Computed mean nearest-neighbour distance and density of crystals of space group I-42d

This table holds 7 crystals of space group I-42d. Its columns give the mean nearest-neighbour distance and density. All values came from PET-OMat-S calculations in UPET 0.3.1.

| crystal | mean nearest-neighbour distance (Å) | density (g/cm³) |
|---|---|---|
| AlCuS2 | 2.29 | 3.433 |
| Ga2SiS | 2.42 | 3.717 |
| CaGeN2 | 2.02 | 4.294 |
| SiGeN2 | 1.92 | 4.329 |
| Zn2SiO4 | 1.75 | 4.476 |
| InAlN2 | 1.98 | 5.396 |
| HfSi2N4 | 1.79 | 6.526 |

We saw a tendency in the table. Where the mean nearest-neighbour distance was larger, the density was mostly lower. Compare Ga2SiS with AlCuS2. The mean nearest-neighbour distance of Ga2SiS was 2.42 Å, that of AlCuS2 was 2.29 Å. The density came to 3.717 g/cm³ and 3.433 g/cm³. So the density of Ga2SiS was higher, against the tendency. Ga2SiS had the largest mean nearest-neighbour distance in the table, 2.42 Å. Zn2SiO4 had the smallest, 1.75 Å.